Data on crystals that contain magnesium: density and Young's modulus

For 10 crystals that contain magnesium, the density and Young's modulus given here were obtained from PET-OMAD-S calculations carried out with UPET 0.3.1.

| crystal | structure | density (g/cm³) | Young's modulus (GPa) |
|---|---|---|---|
| Mg2Be9Ga | P-62m | 2.525 | 132 |
| Mg5Cd | C2/m | 2.993 | 48 |
| Mg2CdPCl3 | P4/mmm | 3.380 | 83 |
| Mg4Te2SeS | Aem2 | 3.385 | 36 |
| Mg2AlIn3S8 | R-3m | 3.763 | 68 |
| MgCdSeS | Cm | 4.060 | 41 |
| Mg2ZnCd3Se5S | P3m1 | 4.686 | 38 |
| MgHgS2 | Cm | 5.030 | 41 |
| MgZnCd8Se10 | Pm | 5.399 | 41 |
| LuMgAgB6 | Amm2 | 6.801 | 159 |

Of all the crystals in the table, LuMgAgB6 shows the highest Young's modulus (159 GPa) and Mg4Te2SeS the lowest (36 GPa). Across these entries, the Young's modulus does not follow the density in any recognizable way. Among the 4 crystals that contain selenium, the Young's modulus averages 39 GPa, whereas the others give a mean of 88 GPa.

These results say nothing about whether each of the crystals can be made, and several exist only on paper.